Data brief: elastic constant C44, lattice parameter a and density of crystals with the half-Heusler structure

The elastic constant C44, lattice parameter a and density of 8 crystals with the half-Heusler structure were computed at the SevenNet-0 level with SevenNet. The table below gives the results.

```
crystal	C44 (GPa)	a (Å)	density (g/cm³)
AlInHg	0	6.7485	7.40
KInPd	6	6.9521	5.15
AlInAu	8	6.3914	8.62
NiGeAs	12	5.8150	6.97
AlGaAu	15	6.1252	8.49
TiNiSn	28	5.9475	7.11
LuNiSb	30	6.2690	9.58
ZrCoAs	32	5.8705	7.39
```

In this set, the density did not follow the elastic constant C44 in any clear way.